We calculate the maximum atomic spin moment and gap between filled and empty levels of 11 point defects in crystals that contain magnesium with B3LYP, using VASP, and collect the results in the table below. The crystal structures were relaxed with PBEsol before these calculations.

| crystal | crystal structure | defect | max. spin moment of an atom (μB) | gap between filled and empty levels (eV) |
|---|---|---|---|---|
| LiMgN | Pnma | Mg vacancy, cell of 23 atoms | 0.35 | 0.000 |
| CaMgAsI | Pmm2 | Ge-doped, cell of 32 atoms | 0.30 | 1.784 |
| MgMn3Te4 | P-4m2 | Mg vacancy, cell of 31 atoms | 4.30 | 0.857 |
| MgCdSeS | P3m1 | Sb-doped, cell of 36 atoms | 0.03 | 0.246 |
| Mg3ZnO4 | Cmmm | 16.7% Sb, −1% biaxial strain in the (001) plane | 0.22 | 0.000 |
| MgZnHg3Te5 | Imm2 | Hg vacancy (site 1 of 3), cell of 29 atoms | 0.00 | 0.000 |
| Mg2AsI | P3m1 | I vacancy, cell of 35 atoms | 0.06 | 0.851 |
| Li6MgF8 | Fm-3m | F vacancy (5-fold site), cell of 29 atoms | 0.07 | 2.277 |
| Mg2Zn3O5 | Imm2 | Fe-doped, cell of 30 atoms | 3.53 | 0.955 |
| Li4Mg2SiSn | Cmm2 | Si vacancy, cell of 31 atoms | 0.00 | 0.398 |
| CaMg4O5 | R-3m | 6.67% P | 0.34 | 0.000 |

The maximum atomic spin moment goes up and down with no clear dependence on the gap between filled and empty levels. A similar gap between filled and empty levels does not guarantee a similar maximum atomic spin moment: the Mg vacancy in MgMn3Te4 and the I vacancy in Mg2AsI have 0.857 eV and 0.851 eV, but 4.30 μB and 0.06 μB.